Maximum atomic spin moment and gap between filled and empty levels of point defects in crystals that contain bromine

This section reports calculated maximum atomic spin moment and gap between filled and empty levels for 12 point defects in crystals that contain bromine. All values come from r2SCAN calculations carried out in GPAW.

```
crystal      crystal structure                             defect  max. spin moment of an atom (μB)  gap between filled and empty levels (eV)
BaBrF                   P4/nmm         Se-doped, cell of 24 atoms                             0.357                                      0.82
CdBr2                        –  Ga-doped, sheet, cell of 36 atoms                             0.329                                      0.57
LiBr                  wurtzite  Br interstitial, cell of 37 atoms                             0.319                                      0.96
RbBr                 rock salt                              25% S                             0.479                                      0.00
Cs2PtBr6                 Fm-3m       Br vacancy, cell of 35 atoms                             0.474                                      0.85
CaBr2                 P4_2/mnm       Ca vacancy, cell of 23 atoms                             0.161                                      0.00
CsCdBr3               P6_3/mmc         In-doped, cell of 30 atoms                             0.277                                      0.48
Ca2Br3Cl                    Pm         Ag-doped, cell of 24 atoms                             0.329                                      0.22
Mg2VBr6                  P-31m                           16.7% Se                             2.195                                      0.61
Li3BrCl2                  Immm         Se-doped, cell of 30 atoms                             0.335                                      1.17
Mg4AsBr3Cl2              P-62m         Se-doped, cell of 30 atoms                             0.233                                      1.03
Na3BrCl2                I4/mmm       Cl vacancy, cell of 29 atoms                             0.018                                      0.59
```

In this table the maximum atomic spin moment and the gap between filled and empty levels vary without any obvious connection to one another.